This table covers 10 crystals that contain aluminium. It shows minimum optical phonon frequency and elastic constant C33. These were computed with LDA, using CP2K.

| crystal | min. optical phonon at Γ (cm⁻¹) | C33 (GPa) |
|---|---|---|
| GaAlN2 (P-4m2) | 253.8 | 286.48 |
| Al3BiO6 (R3) | 134.2 | 329.98 |
| AlInS3 (R32) | 87.9 | 150.72 |
| Al2GeSe (I-42d) | 84.3 | 97.70 |
| AlInAs2 (R3m) | 54.6 | 127.47 |
| Al7AsP6 (R3m) | 51.8 | 170.30 |
| GaAlSb2 (R3m) | 46.7 | 112.33 |
| AlB3P2N2 (P-6m2) | 44.7 | 28.96 |
| AlIn2Sb2N (I-4m2) | 35.3 | 78.41 |
| Al4Sb3As (R3m) | 28.9 | 118.55 |

The highest elastic constant C33 in the table belongs to Al3BiO6. The lowest belongs to AlB3P2N2. Elastic constant C33 and minimum optical phonon frequency tend to go together. Where the elastic constant C33 is higher, the minimum optical phonon frequency is usually higher too. Al7AsP6 and Al2GeSe are one exception. The elastic constant C33 of Al7AsP6 is higher (170.30 GPa against 97.70 GPa). But its minimum optical phonon frequency is lower (51.8 cm⁻¹ against 84.3 cm⁻¹).